Table 1 gives calculated values of density and volume per atom for 11 crystals of space group Pm. The calculations used SevenNet-0+D3(BJ) and were run in SevenNet. The mean atomic mass requires no calculation beyond the formula of each crystal.

| crystal | density (g/cm³) | mean atomic mass (u) | volume per atom (Å³) |
|---|---|---|---|
| Si5GeN8 | 3.59 | 23.2 | 10.8 |
| Si2GeN4 | 3.96 | 26.4 | 11.1 |
| Al5Ga3N8 | 4.38 | 28.5 | 10.8 |
| K8Si3SnO12 | 3.28 | 29.5 | 14.9 |
| K8SiSn3O12 | 3.67 | 37.0 | 16.8 |
| YScAl2In2N6 | 6.10 | 41.8 | 11.4 |
| LaLuY2O6 | 6.96 | 58.8 | 14.0 |
| Mo4TeSe7 | 7.10 | 88.7 | 20.7 |
| HfPtSe2S2 | 8.09 | 99.3 | 20.4 |
| Bi4S4I3Cl | 6.64 | 115.0 | 28.8 |
| Bi3SbTe6 | 7.62 | 151.4 | 33.0 |

Where the volume per atom is larger, the mean atomic mass is usually higher as well. One exception concerns K8Si3SnO12 and YScAl2In2N6. Of the two, K8Si3SnO12 has the larger volume per atom, at 14.9 Å³ compared with 11.4 Å³. Its mean atomic mass of 29.5 u is nevertheless lower than the 41.8 u found for YScAl2In2N6. Averaged over the 4 crystals that contain nitrogen, the volume per atom is 11.0 Å³. For the rest of the table the mean is 21.2 Å³.